On the minimum optical phonon frequency, elastic constant C13, elastic constant C11 and elastic constant C44 of crystals that contain iron

For 12 crystals that contain iron, the minimum optical phonon frequency, elastic constant C13, elastic constant C11 and elastic constant C44 were calculated with MACE-MPA-0 in MACE 0.3.16, and the results are collected in the following table.

```
crystal      structure  min. optical phonon at Γ (cm⁻¹)  C13 (GPa)  C11 (GPa)  C44 (GPa)
Li4Fe4BiAs3       P4mm                             63.2         32         92      22.99
Ti4FeCuIr2        R-3m                             36.2        120        262      44.95
Fe4Pd             R-3m                            142.3         95        274      56.60
Fe2Co4SiSb        R-3m                             98.4        125        338      56.94
Ba2FeSnO6       P4/mmm                             89.0         74        213      70.22
YAlFe3Si      P6_3/mmc                             68.6         64        224      91.20
Fe4Co3Pd        P4/mmm                             86.6        171        254     118.00
La3Al2FeO9      P4/mmm                             54.0        122        319     118.98
FeCoNi2           P4mm                            122.8        150        312     119.77
MnFe4CoNi2      P4/mmm                            −47.4        143        294     129.40
Al3FeCo4        P4/mmm                            166.2        128        279     137.22
FePdIr6         P4/mmm                             92.8        231        491     192.64
```

The highest minimum optical phonon frequency in the table is found for Al3FeCo4 (166.2 cm⁻¹), and the lowest minimum optical phonon frequency for MnFe4CoNi2 (−47.4 cm⁻¹). No clear relation between the elastic constant C11 and the minimum optical phonon frequency can be discerned in this table. Where a phonon frequency appears as negative in the table, an imaginary frequency is meant, and the structure is thereby shown not to be stable in this form.